For 9 crystals that contain selenium, the table gives the minimum direct gaps as calculated with PBEsol in GPAW 26.7.0. Relaxation of the crystal structures had been done with r2SCAN+D3(BJ) before the present calculations. Mean atomic masses are given by the formula of each crystal and are not calculated results.

| crystal | structure | minimum direct gap (eV) | mean atomic mass (u) |
|---|---|---|---|
| PtSn3Se2S6 | Cm | 0.621 | 75 |
| Ga3In5Se8 | P3m1 | 0.401 | 88 |
| WMoSe3S | P2_1/m | 1.272 | 91 |
| WSe2 | P6_3/mmc | 1.486 | 114 |
| HfSeS | C2/m | 0.519 | 97 |
| ZrPtSn2Se8 | P2/m | 0.353 | 96 |
| HfSeS | Cm | 0.876 | 97 |
| Ga2In2Se3S | P3m1 | 0.609 | 80 |
| WMo3Se6S2 | Cm | 1.271 | 84 |

Between minimum direct gap and mean atomic mass, the values in the table reveal no clear connection.